### Debye temperature, Young's modulus and minimum optical phonon frequency in crystals of three elements

The table lists the Debye temperature, Young's modulus and minimum optical phonon frequency of 9 crystals of three elements. All values were calculated with MACE-MPA-0+D3(BJ) in MACE.

\begin{tabular}{lrrrr}
\hline
crystal & structure & elastic Debye temperature (K) & Young's modulus (GPa) & min. optical phonon at Γ (cm⁻¹) \\
\hline
CsAgO & Cmcm & 130.91 & 19 & 23.3 \\
LiInSe2 & P-4m2 & 202.40 & 39 & 52.4 \\
Ti2CO6 & C2 & 325.06 & 40 & 75.6 \\
Al5AgSe8 & F-43m & 253.81 & 59 & 64.3 \\
NbAsO4 & P-1 & 397.18 & 93 & 62.8 \\
ScInO3 & R-3 & 516.29 & 188 & 137.3 \\
PaYO4 & I4\_1/amd & 431.97 & 202 & 133.7 \\
LuScO3 & R32 & 485.38 & 211 & 147.0 \\
Al3InO6 & R3 & 742.55 & 292 & 170.1 \\
\hline
\end{tabular}

Crystals with a higher minimum optical phonon frequency mostly have a higher Debye temperature as well. Ti2CO6 and NbAsO4 break the pattern. The minimum optical phonon frequency is 75.6 cm⁻¹ for Ti2CO6 and 62.8 cm⁻¹ for NbAsO4. The Debye temperature is 325.06 K for Ti2CO6 and 397.18 K for NbAsO4, so that of Ti2CO6 is lower. The lowest minimum optical phonon frequency belongs to CsAgO (23.3 cm⁻¹). The highest belongs to Al3InO6 (170.1 cm⁻¹).